The table below holds the work function and density of states near the Fermi level of 18 films that contain germanium, obtained from PBEsol calculations performed in CP2K. Prior relaxation of the structures used PBE.

| crystal | crystal structure | film | work function (eV) | DOS within 0.2 eV of the Fermi level (states/eV per atom) |
|---|---|---|---|---|
| NbWSi2Ge2(010) | Amm2 | 4.7 Å | 4.52 | 1.0 |
| Ti2NiIrGe2(100) | Pmn2_1 | 7.7 Å | 4.55 | 0.8 |
| CoIrSiGe(100) | P2_1 | 9.3 Å | 4.65 | 0.8 |
| VMo3Si2Ge2(100) | – | 10 Å, V at the surface | 4.32 | 0.8 |
| Pt2W5Si5Ge3(100) | – | 8 Å, Pt at the surface | 4.95 | 0.7 |
| WMo3Si2Ge2(100) | – | 10 Å, W at the surface | 4.46 | 0.7 |
| TiNbGe4(110) | F222 | 8.7 Å | 4.20 | 0.7 |
| Mo2SiGe(100) | P2_1 | 14.8 Å | 4.42 | 0.7 |
| YPdGe(110) | half-Heusler | 6.8 Å | 3.60 | 0.7 |
| GeSb2Te4(10-11) | R-3m | 7.5 Å | 4.94 | 0.7 |
| NbMo3Si2Ge2(100) | – | 10 Å, Nb at the surface | 4.05 | 0.6 |
| CoNiSiGe(100) | P2_1 | 9.2 Å | 4.80 | 0.6 |
| NiPtSiGe(010) | P2_1/m | 5.4 Å | 4.67 | 0.6 |
| CoPtSiGe(100) | P2_1 | 14.4 Å | 4.74 | 0.6 |
| W3Si4Ge2(100) | C2/m | 16.0 Å | 4.53 | 0.5 |
| ZrTiSi2Ge2(110) | F222 | 6.6 Å | 4.75 | 0.5 |
| Ni2SiGe(100) | Pmn2_1 | 10.2 Å | 4.81 | 0.4 |
| GePb3C2(11-20) | P3m1 | 6.0 Å | 3.63 | 0.2 |

The work function spans from 3.60 eV for YPdGe(110) to 4.95 eV for Pt2W5Si5Ge3(100). The density of states near the Fermi level and the work function show no clear relation in this table. A mean work function of 4.59 eV is found for the 13 crystals that contain silicon, against 4.18 eV for all others.